The shear modulus and minimum optical phonon frequency shown for these 9 crystals that contain palladium are calculated values, obtained with MACE-MPA-0 in MACE 0.3.16.

| crystal | shear modulus (GPa) | min. optical phonon at Γ (cm⁻¹) |
|---|---|---|
| Al2Ga2Pd7 (P-6m2) | 16.6 | 21.7 |
| Co2NiPd (P2_1/m) | 82.0 | 97.7 |
| TiPdSi (P-62m) | 68.6 | 104.2 |
| NiPdSiGe (Pmc2_1) | 57.8 | 104.4 |
| Co2PdRuSi8 (Pmmm) | 35.9 | 74.1 |
| Cu3Pd3Sb2 (I-4m2) | 29.1 | 64.8 |
| Fe9NiPd2 (P4/mmm) | 59.5 | 108.2 |
| Co3Pd2MoSi3 (Amm2) | 80.0 | 101.4 |
| Pd3Rh3Bi5Sb (Cm) | 30.8 | 39.9 |

In most rows, minimum optical phonon frequency and shear modulus move together: a higher minimum optical phonon frequency usually comes with a higher shear modulus. One pair that goes against it is NiPdSiGe and Co2NiPd. Although NiPdSiGe has the higher minimum optical phonon frequency, 104.4 cm⁻¹ compared with 97.7 cm⁻¹, its shear modulus of 57.8 GPa is lower than the 82.0 GPa of Co2NiPd. Those that contain nickel, 3 in all, reach a mean shear modulus of 66.4 GPa, while the remaining crystals average 43.5 GPa.